Computed elastic constant C44, maximum zone-centre phonon frequency without LO shift, elastic constant C13 and volume per atom of crystals that contain titanium

For 9 crystals that contain titanium, the elastic constant C44, maximum zone-centre phonon frequency without LO shift, elastic constant C13 and volume per atom given below were calculated with PBE using the unnamed plane-wave code.

\begin{tabular}{lrrrrr}
\hline
crystal & structure & C44 (GPa) & max. phonon at Γ, no LO shift (cm⁻¹) & C13 (GPa) & volume per atom (Å³) \\
\hline
TiAlAg & P3m1 & 27.03 & 282.73 & 62.0 & 16.936 \\
Ti4CrFe2Ni & R3m & 84.65 & 280.39 & 135.7 & 13.259 \\
TiNb3N4 & P-6m2 & 163.05 & 605.13 & 116.5 & 10.671 \\
Lu4Ti3O12 & R-3 & 101.75 & 741.37 & 99.3 & 11.391 \\
Ti2SnPb3O9 & P4mm & 20.92 & 853.88 & 50.4 & 14.501 \\
TiO2 & rutile & 115.43 & 770.69 & 148.3 & 10.651 \\
LaTi2AgO6 & P4/mmm & 65.21 & 715.29 & 134.2 & 11.972 \\
Ba2TiPbO6 & P4/mmm & 75.53 & 648.54 & 68.1 & 14.672 \\
TiMo2N3 & P-3m1 & 252.78 & 590.54 & 194.6 & 9.939 \\
\hline
\end{tabular}

Crystals with a higher elastic constant C44 generally have a smaller volume per atom. TiAlAg has a higher elastic constant C44 than Ti2SnPb3O9 (27.03 GPa against 20.92 GPa), yet its volume per atom is larger, at 16.936 Å³ against 14.501 Å³.